Crystals of space group P-3m1: elastic constant C13, mean nearest-neighbour distance, elastic constant C12 and elastic constant C44

Below are the elastic constant C13, mean nearest-neighbour distance, elastic constant C12 and elastic constant C44 of 8 crystals of space group P-3m1. They were calculated, not measured. The method was PBEsol, and the program was VASP 6.6.1.

```
crystal  C13 (GPa)  mean nearest-neighbour distance (Å)  C12 (GPa)  C44 (GPa)
Ti2InN3     146.75                               2.1562        154     131.27
Sc3C2I       41.39                               2.4108         64      54.67
Ca3SeS2      37.28                               2.8470         30      47.05
Ta3Cu2      141.35                               2.5811        212      42.84
Y2O3        101.32                               2.2573        149      87.55
Sn3SeS2      46.07                               2.8929         31      51.94
Sc2O3       129.40                               2.0965        173      98.17
La2O3        86.86                               2.4176        131      64.82
```

The mean nearest-neighbour distance and the elastic constant C44 tend to move in opposite directions. This holds for most entries. An exception appears with Sn3SeS2 and Ta3Cu2. With 2.8929 Å, Sn3SeS2 has the larger mean nearest-neighbour distance, while Ta3Cu2 has 2.5811 Å. The elastic constant C44 of Sn3SeS2, 51.94 GPa, is higher than the 42.84 GPa of Ta3Cu2.